The table lists the band gap and density of 12 crystals that contain oxygen. I calculated all values with PBEsol+D3(BJ) in SIESTA.

```
crystal	structure	band gap (eV)	density (g/cm³)
GeSn3O8	Immm	0.437	6.590
GeSnO4	I4_1md	0.567	6.421
GeO2	rutile	1.078	6.060
GaIn3O6	R3	1.225	7.097
MgZn3O4	P-43m	1.408	5.071
SrMgO2	P4/mmm	1.863	4.390
MgZnO2	Pmn2_1	1.952	4.309
MgZnO2	Pmc2_1	2.083	4.306
AlInO3	P6_3/mmc	2.241	5.774
BaCaC2O6	R-3m	4.298	3.631
MgSiO3	Cmcm	5.053	4.132
BeO	wurtzite	7.619	3.049
```

The density is highest for GaIn3O6 (7.097 g/cm³) and lowest for BeO (3.049 g/cm³). Crystals with a larger band gap mostly have a lower density. The tendency does not hold for GaIn3O6 and GeSnO4. With 1.225 eV against 0.567 eV, GaIn3O6 has the larger band gap, but its density, 7.097 g/cm³, is higher than that of GeSnO4, 6.421 g/cm³. For the crystals that contain germanium, 3 in all, the mean density comes to 6.357 g/cm³, against 4.640 g/cm³ for the remaining ones.